The 10 crystals of three elements in the table below are compared by their band gaps, which were computed with GPAW at the WC level. All calculations were done on structures that had previously been relaxed with PBE. While the other values come from the calculations, the mean atomic mass is fixed by the formula of each crystal.

\begin{tabular}{lrr}
\hline
crystal & mean atomic mass (u) & band gap (eV) \\
\hline
SiGeO4 (Pmn2\_1) & 27.45 & 2.5 \\
ScNbO4 (Cmmm) & 33.64 & 2.1 \\
KSbS2 (R-3m) & 56.24 & 0.9 \\
HgAs2O6 (P-31m) & 49.60 & 0.7 \\
Al3SbAs2 (P3m1) & 58.76 & 0.5 \\
NiRuSi (half-Heusler) & 62.62 & 0.0 \\
LaCeH6 (R-3m) & 35.63 & 0.0 \\
NbTeO (Cmmm) & 78.83 & 0.0 \\
HfTiSi4 (Amm2) & 56.45 & 0.0 \\
Mo6SnPb (Pm-3) & 112.70 & 0.0 \\
\hline
\end{tabular}

There is a tendency in the table for a larger band gap to go together with a lower mean atomic mass, even if not every crystal fits it. Al3SbAs2 does not follow this trend, however: its band gap is larger than that of LaCeH6 (0.5 eV against 0.0 eV), yet its mean atomic mass, 58.76 u, is higher than the 35.63 u of LaCeH6.